Below are calculated values of the defect formation energy and outward shift of the neighbours for 14 point defects in crystals that contain selenium, obtained with PBE+D3(BJ) in VASP 6.6.1.

```
crystal     crystal structure                                                                defect  defect formation energy (eV)  mean outward shift of neighbours (Å)
GeSnSe3S                   Pm            Sn-on-Ge antisite (next to 1 S and 5 Se), cell of 24 atoms                         −0.64                                   0.1
ZrHfSe2S2               P-3m1                                    S-on-Se antisite, cell of 24 atoms                         −0.56                                   0.0
ZrSnSe2S2                  Pm            S-on-Se antisite (next to 2 Sn and 1 Zr), cell of 24 atoms                         −0.30                                   0.0
Bi4SeS                  P-3m1                                           S vacancy, cell of 35 atoms                          1.18                                   0.0
Ga2In2SeS3               P3m1                     Se-on-Ga antisite (site 2 of 2), cell of 32 atoms                          2.52                                   0.2
Ga3InSe3S                P3m1                     In-on-Se antisite (site 3 of 3), cell of 32 atoms                          2.70                                  −0.1
Ga3InSe4                 P3m1  In vacancy, −1% biaxial strain in the (0001) plane, cell of 31 atoms                          2.87                                   0.0
W4SeS7                     Cm                             S vacancy (site 5 of 7), cell of 23 atoms                          3.44                                   0.0
ZrHf3Se8                P-3m1                            Se vacancy (site 2 of 4), cell of 35 atoms                          3.63                                   0.3
ZrHfSe3S                 P3m1                            Se vacancy (site 1 of 3), cell of 23 atoms                          3.80                                   0.0
TaWMo2Se8                Pmm2                            Mo vacancy (site 1 of 2), cell of 23 atoms                          4.04                                   0.0
Mo2TeSe3               Pmn2_1                    Se-on-Mo antisite (next to 6 Se), cell of 24 atoms                          4.97                                   0.2
TaWSe3S                  P3m1                                     S-on-W antisite, cell of 24 atoms                          5.15                                   0.1
Mo4Se7S                    Cm                            Mo vacancy (site 3 of 4), cell of 23 atoms                          5.28                                   0.0
```

Across this set, knowing the outward shift of the neighbours of a crystal says little about its defect formation energy. The Mo vacancy in Mo4Se7S stands out with the highest defect formation energy, 5.28 eV, whereas the lowest value, −0.64 eV, is found for the Sn-on-Ge antisite in GeSnSe3S.